Using r2SCAN calculations run in the unnamed plane-wave code, the lattice parameter b, volume per atom and minimum direct gap were determined for 6 crystals of space group P2_1/c that contain arsenic. The results are shown below.

```
crystal   b (Å)  volume per atom (Å³)  minimum direct gap (eV)
FeAsS    5.6429                 14.22                     1.00
FeAsSe   5.8378                 15.69                     0.75
CoAs2    5.8483                 15.33                     0.30
IrAs2    6.0969                 17.64                     1.20
RhAs2    6.1051                 17.47                     0.54
LaAs2    6.9795                 25.47                     0.97
```

Of the crystals listed, LaAs2 has the largest lattice parameter b (6.9795 Å), while the smallest lattice parameter b belongs to FeAsS (5.6429 Å). On the whole, the lattice parameter b follows the volume per atom, with crystals of larger volume per atom mostly showing a larger lattice parameter b. The trend does not hold for every pair. For FeAsSe the volume per atom is 15.69 Å³, larger than the 15.33 Å³ of CoAs2, but the lattice parameter b of FeAsSe is 5.8378 Å, which is smaller than the 5.8483 Å found for CoAs2.